Using the unnamed code with r2SCAN, the Fermi velocity, Drude plasma energy and c-axis product of resistivity and mean free path were calculated for 15 crystals of two elements, and the results are collected in the table below.

| crystal | structure | mean Fermi velocity (×10⁵ m/s) | Drude plasma energy (eV) | c-axis product of resistivity and mean free path (×10⁻¹⁶ Ω m²) |
|---|---|---|---|---|
| NbC2 | P6/mmm | 8.403 | 10.10 | 4.17 |
| InAu3 | I4/mmm | 12.135 | 8.26 | 10.92 |
| IrRu3 | P-6m2 | 6.261 | 8.05 | 5.81 |
| Pt2Ge | I4/mmm | 10.898 | 7.13 | 6.86 |
| AlAg | NiAs type | 8.578 | 7.10 | 11.60 |
| CuRh2 | I4/mmm | 3.311 | 6.26 | 5.46 |
| LaO2 | I4/mmm | 5.413 | 5.02 | 4.11 |
| TiAl2 | I4/mmm | 4.824 | 4.95 | 15.48 |
| Al2Mo | P4/mmm | 4.428 | 3.93 | 17.49 |
| SrGa2 | P6/mmm | 5.744 | 3.89 | 38.91 |
| Zr2Ag | I4/mmm | 4.369 | 3.88 | 15.55 |
| MgPd3 | I4/mmm | 3.122 | 3.80 | 20.53 |
| Ti2C | R-3m | 2.990 | 3.76 | 19.69 |
| CuO | P4_2/mmc | 2.953 | 3.67 | 8.00 |
| Y2B | R-3m | 1.800 | 2.75 | 18.75 |

Among these crystals, the c-axis product of resistivity and mean free path is largest for SrGa2 (38.91 ×10⁻¹⁶ Ω m²) and smallest for LaO2 (4.11 ×10⁻¹⁶ Ω m²). In most cases, a crystal with a higher Drude plasma energy has a smaller c-axis product of resistivity and mean free path. InAu3 and LaO2 go against this tendency. InAu3 has the higher Drude plasma energy of the two (8.26 eV against 5.02 eV), but its c-axis product of resistivity and mean free path (10.92 ×10⁻¹⁶ Ω m²) is larger than that of LaO2 (4.11 ×10⁻¹⁶ Ω m²). Al2Mo and SrGa2 are almost equal in Drude plasma energy, at 3.93 eV and 3.89 eV, yet they differ clearly in c-axis product of resistivity and mean free path, which is 17.49 ×10⁻¹⁶ Ω m² for Al2Mo and 38.91 ×10⁻¹⁶ Ω m² for SrGa2.